Comparison of crystals that contain cobalt by calculated elastic constant C13, elastic constant C11 and formation energy

The elastic constant C13, elastic constant C11 and formation energy of 19 crystals that contain cobalt are listed in the table below. All values were calculated with SevenNet-l3i5 in SevenNet.

\begin{tabular}{lrrrr}
\hline
crystal & structure & C13 (GPa) & C11 (GPa) & formation energy (eV/atom) \\
\hline
VCo2MoSi2 & P-4m2 & 160 & 263.4 & -0.356 \\
BaMnCoAs2 & I-4m2 & 36 & 96.2 & -0.623 \\
TiCoAuMo & P4mm & 149 & 197.5 & -0.137 \\
TiCo6W & P-6m2 & 157 & 341.4 & -0.226 \\
Al5Co2Cu3 & P4/mmm & 127 & 186.5 & -0.392 \\
Co2RuMo & P4/mmm & 227 & 347.7 & 0.042 \\
CoNi4Si10 & I4/mmm & 151 & 198.2 & -0.394 \\
TiAlCoPt & P4mm & 205 & 196.1 & -0.777 \\
MgCo6Si6 & P6/mmm & 129 & 270.6 & -0.483 \\
Ti3NbCo8 & R3m & 134 & 275.1 & -0.315 \\
ZnCoTe2 & P-3m1 & 49 & 111.1 & -0.147 \\
FeCoNi & I4mm & 222 & 232.9 & -0.069 \\
CoPdSi & P6\_3/mmc & 157 & 301.9 & -0.437 \\
InCoAu2Sb & P3m1 & 59 & 73.6 & 0.176 \\
Co2Cu3 & R-3m & 126 & 267.1 & 0.020 \\
Al6CoNiRu & P3m1 & 91 & 121.8 & -0.393 \\
Co3IrSi3Ge & R3 & 124 & 236.7 & -0.519 \\
Mn3Co3Sn2 & P4mm & 12 & 120.1 & 0.067 \\
Al2CoIr & P4/mmm & 183 & 287.0 & -0.817 \\
\hline
\end{tabular}

Values of the elastic constant C11 range from 73.6 GPa for InCoAu2Sb to 347.7 GPa for Co2RuMo. In most cases, the elastic constant C13 is higher where the elastic constant C11 is higher. An exception to this tendency is provided by MgCo6Si6 and TiAlCoPt: MgCo6Si6 has the higher elastic constant C11 of the two (270.6 GPa against 196.1 GPa), yet its elastic constant C13 (129 GPa) is lower than that of TiAlCoPt (205 GPa). For FeCoNi and Co3IrSi3Ge, the elastic constant C11 is almost identical (232.9 GPa against 236.7 GPa), whereas the elastic constant C13 differs clearly (222 GPa against 124 GPa).